# The band gaps of crystals that contain oxygen

The following table gathers calculated band gaps for 9 crystals that contain oxygen. The calculations were performed in SIESTA 5.4.2 at the PBE+U level. Before these calculations, the structures were relaxed using PBE. The mean atomic mass depends only on the formula and is therefore not a calculated quantity.

| crystal | structure | band gap (eV) | mean atomic mass (u) |
|---|---|---|---|
| Si2GeO6 | C2 | 4.564 | 25.0 |
| TiO2 | P3_221 | 3.827 | 26.6 |
| YVO4 | I4_1/a | 2.911 | 34.0 |
| ZrO2 | Pca2_1 | 3.767 | 41.1 |
| LaVO4 | I4_1/amd | 3.191 | 42.3 |
| La2MgTiO6 | R-3 | 3.523 | 44.6 |
| LuVO4 | I4_1/a | 2.676 | 48.3 |
| HfTiO4 | P2_1 | 2.764 | 48.4 |
| Sr2HfTiO6 | I4/m | 2.888 | 49.8 |

The mean atomic mass and the band gap broadly move in opposite directions: where the one is higher, the other is usually smaller. Compare La2MgTiO6 with YVO4: the mean atomic mass is higher for La2MgTiO6 (44.6 u, against 34.0 u), whereas the band gap is larger (3.523 eV, against 2.911 eV). The band gap is largest for Si2GeO6, with 4.564 eV, and smallest for LuVO4, with 2.676 eV. A mean band gap of 2.926 eV is found for the 3 crystals that contain vanadium, and one of 3.555 eV for the remaining crystals.